### Calculated maximum atomic spin moment and gap between filled and empty levels of aluminium-doped crystals

This table covers 6 aluminium-doped crystals. Their maximum atomic spin moment and gap between filled and empty levels were calculated with HSE06@PBE using GPAW 26.7.0. Relaxed structures served as input, obtained beforehand with PBE.

| crystal | crystal structure | defect | max. spin moment of an atom (μB) | gap between filled and empty levels (eV) |
|---|---|---|---|---|
| HgSO4 | – | Al-doped, sheet, cell of 24 atoms | 0.4 | 1.51 |
| BeBr2 | P3_121 | Al-doped, cell of 27 atoms | 0.3 | 1.23 |
| SiO2 | P1 | Al-doped, cell of 48 atoms | 0.2 | 1.10 |
| HfSnSe2S2 | C2 | Al-doped, cell of 30 atoms | 0.2 | 1.30 |
| MgCdC2O6 | R-3 | Al-doped, cell of 40 atoms | 0.1 | 0.79 |
| GeO2 | P4_12_12 | Al-doped, cell of 24 atoms | 0.1 | 0.66 |

The gap between filled and empty levels and the maximum atomic spin moment mostly rise together in this table. Against the trend, Al-doped HfSnSe2S2 combines a larger gap between filled and empty levels than Al-doped BeBr2 (1.30 eV versus 1.23 eV) with a smaller maximum atomic spin moment (0.2 μB versus 0.3 μB).